The table below lists the shear modulus and elastic constant C44 of 6 crystals of space group R-3m, as calculated with EAM in LAMMPS 22 Jul 2025.

| crystal | shear modulus (GPa) | C44 (GPa) |
|---|---|---|
| Ta2W4Mo | 121 | 115 |
| FeCo2Ni4 | 68 | 58 |
| FeCo2Pt4 | 65 | 58 |
| FeCo2Pd4 | 60 | 52 |
| Fe2Ni2Pt | 48 | 43 |
| FeCo2Au4 | 44 | 39 |

The highest elastic constant C44 in the table belongs to Ta2W4Mo (115 GPa). The lowest belongs to FeCo2Au4 (39 GPa). The data indicate that shear modulus and elastic constant C44 tend to increase together. A higher shear modulus is mostly accompanied by a higher elastic constant C44. Going down the group for the one changing element, the elastic constant C44 varies without a consistent direction: FeCo2Ni4 58 GPa, FeCo2Pd4 52 GPa, FeCo2Pt4 58 GPa.